# Computed band gap and ionisation energy across sheets that contain oxygen

The band gap and ionisation energy of 8 sheets that contain oxygen were computed in GPAW 26.7.0 at the PBE0@PBE level and are listed here. The geometries used here were relaxed with PBE+D3(BJ) in an earlier step.

```
crystal,form,band gap (eV),ionisation energy (eV)
SnPbO2,2 layers,2.49,4.237
PtO2,single layer,3.98,8.616
SnO,single layer,4.06,6.398
LiIO4,2 layers,4.77,10.047
YIO,2 layers,5.28,7.272
CdMoTeO6,single layer,5.46,9.321
ZrMo2O8,2 layers,5.68,10.376
AlOF,3 layers,8.11,9.647
```

Crystals with a larger band gap mostly have a higher ionisation energy as well. Compare CdMoTeO6 with LiIO4: the band gap is 5.46 eV against 4.77 eV, while the ionisation energy is 9.321 eV against 10.047 eV, so CdMoTeO6 has the lower ionisation energy despite the larger band gap. The band gap ranges from 2.49 eV for SnPbO2 to 8.11 eV for AlOF.